## Results for silicon-doped crystals, substitution energy, distance to the site's neighbours and change in volume per atom

I calculated the substitution energy, distance to the site's neighbours and change in volume per atom of 9 silicon-doped crystals with SevenNet-0 in SevenNet. The results are in the table.

```
crystal      crystal structure                      defect  substitution energy (eV)  mean distance to neighbours (Å)  change in volume (%)
GaRu3                 P6_3/mmc  Si-doped, cell of 24 atoms                    -0.683                           2.6722                  -0.3
Y2Sc3N5                   Immm  Si-doped, cell of 30 atoms                     5.581                           2.5671                   4.4
Al3In5Sb6P2                 Pm  Si-doped, cell of 32 atoms                     1.098                           2.5333                   0.7
InCuSe2                  I-42d  Si-doped, cell of 32 atoms                     0.909                           2.3710                  -2.1
GaAlSb2                     Pm  Si-doped, cell of 24 atoms                     0.779                           2.6622                  -0.3
AlIn                      R-3m  Si-doped, cell of 32 atoms                     0.377                           3.0001                  -2.0
AlBSb2                     R3m  Si-doped, cell of 28 atoms                    -0.688                           2.6610                   3.5
Ti2AlGa                   Pmmm  Si-doped, cell of 32 atoms                    -0.492                           2.7788                  -0.8
InSb                  wurtzite  Si-doped, cell of 36 atoms                     0.836                           2.6455                  -1.3
```

Si-doped AlIn has the largest distance to the site's neighbours in the table (3.0001 Å). The smallest distance to the site's neighbours belongs to Si-doped InCuSe2 (2.3710 Å). The distance to the site's neighbours and the substitution energy mostly run opposite: where the distance to the site's neighbours is larger, the substitution energy tends to be lower. Si-doped AlIn and Si-doped AlBSb2 go against this. The distance to the site's neighbours of Si-doped AlIn is larger (3.0001 Å against 2.6610 Å), but its substitution energy is higher (0.377 eV against -0.688 eV). Split the table by whether the crystals contain aluminium: the 5 that do average 2.7271 Å in distance to the site's neighbours, the others 2.5640 Å. All defects here are neutral. Their energies refer to atoms exchanged with the pure elements.